**Crystals of space group P3m1 that contain nitrogen: computed band gaps**

For 10 crystals of space group P3m1 that contain nitrogen, the band gaps were computed with WC in SIESTA 5.4.2. The table shows them. Before these calculations, the structures were relaxed with PBE, a different method. The mean atomic mass in the table is not a calculated result. It follows from the formula.

```
crystal     band gap (eV)  mean atomic mass (u)
ScAl3Ga2N6          2.760                 29.12
YAl3Ga2N6           2.080                 32.78
AlGa2N3             2.192                 34.74
Al3Ga2InN6          1.121                 34.94
Al2GaInN4           1.204                 36.82
NbVN2               0.000                 42.97
NbMoCN              0.000                 53.72
In8P3N5             0.000                 67.59
ZrTa3Nb4N8          0.000                 69.86
TaNbN2              0.000                 75.47
```

For the 5 crystals that contain gallium, the band gap averages 1.871 eV. The remaining crystals average 0.000 eV. Crystals with a larger band gap mostly have a lower mean atomic mass, though not without exceptions. Not every pair follows the tendency. AlGa2N3 has a larger band gap than YAl3Ga2N6 (2.192 eV against 2.080 eV), yet its mean atomic mass of 34.74 u is higher than the 32.78 u of YAl3Ga2N6.

Band gaps from WC usually fall below the measured values.